# Crystals that contain palladium: mean nearest-neighbour distance, Young's modulus and elastic constant C44

This table covers 11 crystals that contain palladium. The mean nearest-neighbour distance, Young's modulus and elastic constant C44 shown for each were calculated with PET-OMat-S, with UPET as the code.

| crystal | mean nearest-neighbour distance (Å) | Young's modulus (GPa) | C44 (GPa) |
|---|---|---|---|
| In2AgAuPd2 (P-6m2) | 2.76 | 37.5 | 6.31 |
| CuPdSn2 (P-3m1) | 2.70 | 58.8 | 43.69 |
| Mn2Pd (P-3m1) | 2.68 | 143.8 | 50.62 |
| Ni3PdSi2 (P-3m1) | 2.38 | 165.2 | 59.51 |
| Al3NiPd (P3m1) | 2.49 | 180.2 | 72.90 |
| LaCoPdSi2 (I-4m2) | 2.58 | 155.7 | 79.86 |
| MnPd3 (Cu3Au type) | 2.77 | 130.8 | 80.60 |
| AlFeNi3Pd3 (P-4m2) | 2.60 | 166.3 | 91.24 |
| CoNi2Pd2 (I4mm) | 2.56 | 196.9 | 102.44 |
| Ni2PdPt (P4mm) | 2.53 | 193.2 | 105.67 |
| CoNi2Pd (I-4m2) | 2.57 | 208.7 | 106.82 |

The highest Young's modulus in the table belongs to CoNi2Pd (208.7 GPa), and the lowest to In2AgAuPd2 (37.5 GPa). Broadly speaking, the crystals whose Young's modulus is higher are also the ones whose elastic constant C44 is higher. One exception is Ni3PdSi2 compared with MnPd3: Ni3PdSi2 has the higher Young's modulus of the two (165.2 GPa against 130.8 GPa), yet its elastic constant C44 is lower (59.51 GPa against 80.60 GPa).